# Calculated density and mean nearest-neighbour distance of crystals that contain potassium

Calculations with SevenNet-l3i5 in SevenNet 0.13.0 gave the density and mean nearest-neighbour distance of 16 crystals that contain potassium, which the table reports. The mean atomic mass follows from the chemical formula and is not a result of the calculations.

\begin{tabular}{lrrr}
\hline
crystal & mean atomic mass (u) & density (g/cm³) & mean nearest-neighbour distance (Å) \\
\hline
KLaHfTiO6 (F-43m) & 50 & 6.347 & 2.153 \\
KTaO3 (R-3) & 54 & 5.654 & 2.103 \\
KLiTaNbO6 (F-43m) & 42 & 5.357 & 2.166 \\
Rb3KHg2O4 (Amm2) & 76 & 4.980 & 2.309 \\
KLiTaNbO6 (C2) & 42 & 4.785 & 2.057 \\
K2OsI5Br (I4mm) & 109 & 4.617 & 2.943 \\
CsK3Ag4F12 (P422) & 45 & 4.376 & 2.382 \\
KNa2IrF6 (Fm-3m) & 39 & 3.640 & 2.294 \\
KZnAs (P6\_3/mmc) & 60 & 3.608 & 2.842 \\
CsKBr2 (P4/mmm) & 83 & 3.587 & 3.681 \\
KFeBr4 (P4/mmm) & 69 & 3.431 & 2.700 \\
Rb2KCrF6 (Fm-3m) & 38 & 3.424 & 2.262 \\
KI (CsCl type) & 83 & 3.371 & 3.759 \\
RbKBr2 (P4/mmm) & 71 & 3.366 & 3.555 \\
K4CuAgP2 (C2/m) & 49 & 2.901 & 2.828 \\
K3CrF7 (P4/mbm) & 27 & 2.755 & 2.186 \\
\hline
\end{tabular}

Across the table, the mean atomic mass mostly increases with the mean nearest-neighbour distance. The tendency does not hold for KNa2IrF6 compared with KTaO3. Although the mean nearest-neighbour distance of KNa2IrF6 is larger, at 2.294 Å against 2.103 Å, its mean atomic mass of 39 u is lower than the 54 u of KTaO3. The comparison of K3CrF7 with KLiTaNbO6 (C2) gives a further exception. Although the mean nearest-neighbour distance of K3CrF7 is larger (2.186 Å against 2.057 Å), its mean atomic mass is lower than that of KLiTaNbO6 (C2) (27 u against 42 u). The mean nearest-neighbour distance of Rb3KHg2O4, 2.309 Å, is close to that of KNa2IrF6, 2.294 Å. Their mean atomic masses differ clearly: 76 u against 39 u. The mean nearest-neighbour distance is largest for KI, at 3.759 Å, and smallest for KLiTaNbO6 (C2), at 2.057 Å.